## Overview of mean nearest-neighbour distance, bulk modulus, minimum optical phonon frequency and Young's modulus in crystals that contain nickel

This table lists the mean nearest-neighbour distance, bulk modulus, minimum optical phonon frequency and Young's modulus of 10 crystals that contain nickel, as calculated with MACE-MPA-0 in MACE.

```
crystal              mean nearest-neighbour distance (Å)  bulk modulus (GPa)  min. optical phonon at Γ (cm⁻¹)  Young's modulus (GPa)
NiPd2Sn4 (Cm)                                     2.7178                88.8                               69                     86
NiCu2Ag (P4mm)                                    2.5564               124.9                               97                    122
HfTiNi2Si4 (Pm)                                   2.4221               138.6                               56                    154
MnAlNiSi (F-43m)                                  2.4587               142.7                              195                    163
CoNi2Cu4Pt (P4/mmm)                               2.5482               163.7                               99                    172
NiPd5Si3 (Amm2)                                   2.4360               165.5                               34                    110
NiPtGe (Amm2)                                     2.4052               167.6                               57                     83
CoNiRu2Si4 (Pm)                                   2.3593               181.9                              117                    240
NiIrW2 (Pmm2)                                     2.6828               309.4                               69                    314
NiPtIr6 (P-6m2)                                   2.6938               325.7                               72                    318
```

Mean nearest-neighbour distance ranges from 2.3593 Å for CoNiRu2Si4 to 2.7178 Å for NiPd2Sn4. Young's modulus shows no clear dependence on mean nearest-neighbour distance here.